# Calculated mean nearest-neighbour distance and surface energy of films that contain gallium

For 9 films that contain gallium, the mean nearest-neighbour distance and surface energy were calculated with PET-OMAD-S in UPET 0.3.1 and are given in the table.

\begin{tabular}{lrrrr}
\hline
crystal & crystal structure & film & mean nearest-neighbour distance (Å) & surface energy (J/m²) \\
\hline
GaInAsN(11-20) & P3m1 & 5.6 Å & 2.073 & 0.7 \\
Sc2GaN3(010) & Immm & 6.8 Å & 2.160 & 1.1 \\
Al3GaIn2As3P3(010) & Cm & 18.2 Å & 2.406 & 0.8 \\
Ga3AlAs4(11-20) & P3m1 & 8.0 Å & 2.428 & 0.6 \\
Ga2In3AsP4(11-20) & R3m & 6.2 Å & 2.428 & 0.7 \\
GaInAs2(11-20) & R3m & 12.5 Å & 2.492 & 0.5 \\
Ga3Sb2As(100) & Imm2 & 8.6 Å & 2.510 & 0.5 \\
GaInSbAs(11-20) & P3m1 & 4.4 Å & 2.515 & 0.3 \\
ZnAlGa(0001) & R-3m & 20.6 Å & 2.559 & 0.6 \\
\hline
\end{tabular}

The tendency is clear but not strict: a higher surface energy usually means a smaller mean nearest-neighbour distance. ZnAlGa(0001) goes against this: its surface energy is higher than that of GaInAs2(11-20) (0.6 J/m² against 0.5 J/m²), yet its mean nearest-neighbour distance is larger (2.559 Å against 2.492 Å). Of all entries, Sc2GaN3(010) has the highest surface energy, at 1.1 J/m², and GaInSbAs(11-20) the lowest, at 0.3 J/m².